# Elastic constant C11, Poisson's ratio and shear modulus of crystals that contain silver

Calculated values of elastic constant C11, Poisson's ratio and shear modulus for 9 crystals that contain silver are collected in the table. The calculations used SevenNet-l3i5+D3(BJ) in SevenNet.

| crystal | C11 (GPa) | Poisson's ratio | shear modulus (GPa) |
|---|---|---|---|
| Zn2AlAgO4 (I-42m) | 162 | 0.396 | 27.3 |
| Zn2AlAgS4 (I-42m) | 96 | 0.365 | 22.7 |
| AlAgS2 (I-42d) | 92 | 0.410 | 13.8 |
| LaAgSeO (P3m1) | 89 | 0.416 | 11.7 |
| AgGaS2 (I-42d) | 87 | 0.402 | 14.1 |
| LaAgTeO (P3m1) | 72 | 0.420 | 10.1 |
| CdAg2GeSe4 (I-42m) | 58 | 0.418 | 9.0 |
| GaAgTe2 (I-42d) | 55 | 0.407 | 8.7 |
| AgInTe2 (I-42d) | 47 | 0.386 | 9.6 |

Zn2AlAgO4 shows the highest shear modulus here (27.3 GPa), GaAgTe2 the lowest (8.7 GPa). In most cases, the shear modulus is higher where the elastic constant C11 is higher.

Against the trend, the shear modulus of AlAgS2 (13.8 GPa) is lower than that of AgGaS2 (14.1 GPa), even though the elastic constant C11 of AlAgS2 is higher, 92 GPa against 87 GPa. A mean shear modulus of 21.3 GPa belongs to the 3 crystals that contain aluminium. For the remaining crystals it is 10.5 GPa.